Crystals of three elements: isotopically pure lattice thermal conductivity at 300 K, volume per atom and minimum optical phonon frequency

This table lists the isotopically pure lattice thermal conductivity at 300 K, volume per atom and minimum optical phonon frequency of 9 crystals of three elements. All values were calculated with PBEsol in the unnamed plane-wave code.

\begin{tabular}{lrrrr}
\hline
crystal & structure & lattice thermal conductivity at 300 K, single isotopes (W/(m K)) & volume per atom (Å³) & min. optical phonon at Γ (cm⁻¹) \\
\hline
InCuTe2 & I-42d & 9 & 29.560 & 48.1 \\
ZnCd5S6 & P3m1 & 8 & 23.768 & 26.6 \\
HgCdTe2 & Pmc2\_1 & 2 & 34.373 & 19.3 \\
Ge3SnO8 & Pmmm & 23 & 10.143 & 105.8 \\
Al3InP4 & Pmm2 & 27 & 21.557 & 78.5 \\
In2BiAs & I-42d & 4 & 32.664 & 28.8 \\
ScAlN2 & Pmmn & 14 & 9.788 & 178.4 \\
Zn5Te2Se3 & R3m & 10 & 24.547 & 31.4 \\
SiSn3O8 & C2/m & 19 & 10.971 & 116.0 \\
\hline
\end{tabular}

As a rule, the isotopically pure lattice thermal conductivity at 300 K is lower where the volume per atom is larger. This is a tendency, not a strict law. Al3InP4 and ScAlN2 go against this tendency. Al3InP4 has the larger volume per atom of the two (21.557 Å³ against 9.788 Å³), yet its isotopically pure lattice thermal conductivity at 300 K (27 W/(m K)) is higher than that of ScAlN2 (14 W/(m K)).

The 3 crystals that contain tellurium have a mean isotopically pure lattice thermal conductivity at 300 K of 7 W/(m K). The others have a mean of 16 W/(m K). Al3InP4 has the highest isotopically pure lattice thermal conductivity at 300 K in the table, at 27 W/(m K). The lowest isotopically pure lattice thermal conductivity at 300 K belongs to HgCdTe2, at 2 W/(m K).